Work function and density of states near the Fermi level calculated for films with (11-20) faces

The table below gives work function and density of states near the Fermi level for 8 films with (11-20) faces. All values were obtained from r2SCAN calculations carried out in VASP. Prior to these calculations, the structures were relaxed with PBE.

| crystal | crystal structure | film | work function (eV) | DOS within 0.2 eV of the Fermi level (states/eV per atom) |
|---|---|---|---|---|
| Zr3NbC4(11-20) | R-3m | 6.6 Å | 3.17 | 0.3 |
| Hf4N3(11-20) | R3m | 8.0 Å | 3.57 | 0.4 |
| FeCo(11-20) | WC type | 7.5 Å | 4.10 | 0.6 |
| TaAlSiC(11-20) | R3m | 9.2 Å | 4.13 | 0.3 |
| LuAuGe(11-20) | P6_3mc | 6.7 Å | 4.40 | 0.5 |
| NiAuSn2(11-20) | P-3m1 | 12.5 Å | 4.57 | 0.6 |
| NiTe2(11-20) | CdI2 type | 7.7 Å | 4.77 | 0.6 |
| Ru2N(11-20) | R-3m | 6.9 Å | 5.64 | 1.0 |

The largest work function in the table belongs to Ru2N(11-20) (5.64 eV), and the smallest to Zr3NbC4(11-20) (3.17 eV). A higher density of states near the Fermi level is mostly accompanied by a larger work function in this set, though not in every case. FeCo(11-20) runs against this trend. Its density of states near the Fermi level is higher than that of LuAuGe(11-20) (0.6 states/eV per atom against 0.5 states/eV per atom), yet its work function is smaller (4.10 eV against 4.40 eV).